## Table of substitution energy and distance to the site's neighbours for zinc-doped crystals

For 6 zinc-doped crystals I computed the substitution energy and distance to the site's neighbours using r2SCAN+rVV10 as implemented in the unnamed code. The values are collected below.

```json
[
  {"crystal": "Ba2In2O5", "crystal structure": "Ima2", "defect": "Zn-doped, cell of 36 atoms", "substitution energy (eV)": 2.278, "mean distance to neighbours (Å)": 2.16},
  {"crystal": "Al3Cu2", "crystal structure": "P-3m1", "defect": "Zn-doped, cell of 30 atoms", "substitution energy (eV)": 1.139, "mean distance to neighbours (Å)": 2.65},
  {"crystal": "ThAl2", "crystal structure": "cubic Laves", "defect": "Zn-doped, cell of 24 atoms", "substitution energy (eV)": 0.298, "mean distance to neighbours (Å)": 2.81},
  {"crystal": "GaInSb2", "crystal structure": "P3m1", "defect": "Zn-doped, cell of 36 atoms", "substitution energy (eV)": 0.287, "mean distance to neighbours (Å)": 2.61},
  {"crystal": "AlIn", "crystal structure": "P4/mmm", "defect": "Zn-doped, cell of 32 atoms", "substitution energy (eV)": 0.011, "mean distance to neighbours (Å)": 2.99},
  {"crystal": "Li5Al4", "crystal structure": "C2/m", "defect": "Zn-doped, cell of 72 atoms", "substitution energy (eV)": -0.074, "mean distance to neighbours (Å)": 2.89}
]
```

The largest distance to the site's neighbours here belongs to Zn-doped AlIn, at 2.99 Å. At the other end is Zn-doped Ba2In2O5, with 2.16 Å. On the whole, the substitution energy is lower where the distance to the site's neighbours is larger. Zn-doped Al3Cu2 does not fit this: its distance to the site's neighbours is larger than that of Zn-doped GaInSb2 (2.65 Å against 2.61 Å), yet its substitution energy is higher (1.139 eV against 0.287 eV).